Below are 10 crystals of space group Ibam. The columns give their band gaps. These values come from r2SCAN calculations in GPAW. Unlike the other values, the mean atomic mass is not computed. It comes from the formula alone.

```
crystal      mean atomic mass (u)  band gap (eV)
Hf                          178.5          0.000
WSiGe                        94.9          0.000
Zr                           91.2          0.000
Cs2MnS2                      77.0          1.975
Cs2MnSe2                     95.7          2.070
Na2SnAs2                     62.9          1.010
Cs2SnAs2                    106.9          1.266
Sr2Au3PdGe4                 116.3          0.000
Cs2MnTe2                    115.2          1.939
Rb2SnAs2                     87.9          1.184
```

The band gap does not follow the mean atomic mass in any clear way here. The mean atomic mass hardly differs between WSiGe and Cs2MnSe2. It is 94.9 u and 95.7 u. The band gap is clearly different, at 0.000 eV and 2.070 eV. The series Cs2MnS2 1.975 eV, Cs2MnSe2 2.070 eV, Cs2MnTe2 1.939 eV replaces one element by the next in its group. The band gap shows no steady direction. Split the table by whether the crystals contain manganese. The 3 that do have a mean band gap of 1.995 eV. The rest have 0.494 eV.